The values in the table come from LDA calculations in SIESTA and give the maximum atomic spin moment, density of states near the Fermi level and work function of 17 films with (001) faces. A relaxation with PBEsol provides the crystal structures used here.

| crystal | crystal structure | film | max. spin moment of an atom (μB) | DOS within 0.2 eV of the Fermi level (states/eV per atom) | work function (eV) |
|---|---|---|---|---|---|
| CrO2(001) | P4_2/mnm | 7.2 Å | 2.50 | 0.219 | 6.234 |
| NiPd(001) | C2/m | 13.0 Å | 0.82 | 1.652 | 5.240 |
| Co2PtIr(001) | – | 9 Å, Ir at the surface | 1.67 | 1.561 | 5.087 |
| Cr3Se4(001) | C2/m | 11.2 Å | 3.50 | 0.492 | 4.944 |
| FeB(001) | Pnma | 7.9 Å | 1.86 | 0.721 | 4.926 |
| MnFe2(001) | Fmmm | 17.9 Å | 2.20 | 1.271 | 4.922 |
| VO2(001) | rutile | 5.6 Å | 1.06 | 0.540 | 4.913 |
| AlCoRu(001) | Cmcm | 10.6 Å | 1.37 | 1.256 | 4.883 |
| FeCo2Pd2(001) | C2/m | 10.4 Å | 2.85 | 1.013 | 4.801 |
| Fe2MoB4(001) | Immm | 12.5 Å | 1.53 | 0.579 | 4.768 |
| MnCoMoB4(001) | – | 12 Å, Mn at the surface | 0.81 | 0.460 | 4.690 |
| CoRuSi2(001) | P2_1 | 13.7 Å | 0.32 | 0.594 | 4.686 |
| MnGaFeAs(001) | P2_1 | 14.0 Å | 2.54 | 0.884 | 4.592 |
| NiCu(001) | C2/m | 11.5 Å | 0.22 | 1.197 | 4.571 |
| Fe2Si(001) | I4/mmm | 8.8 Å | 2.26 | 1.072 | 4.562 |
| MnSi(001) | P2_13 | 9.0 Å | 2.77 | 0.653 | 4.367 |
| Co2Ni3(001) | Immm | 12.2 Å | 1.82 | 1.301 | 4.309 |

The maximum atomic spin moment is largest for Cr3Se4(001), at 3.50 μB, and smallest for NiCu(001), at 0.22 μB. Comparing the density of states near the Fermi level with the maximum atomic spin moment, we see no consistent pattern in this table. For the crystals that contain nickel, 3 in number, the mean maximum atomic spin moment is 0.95 μB, while the remaining crystals average 1.95 μB.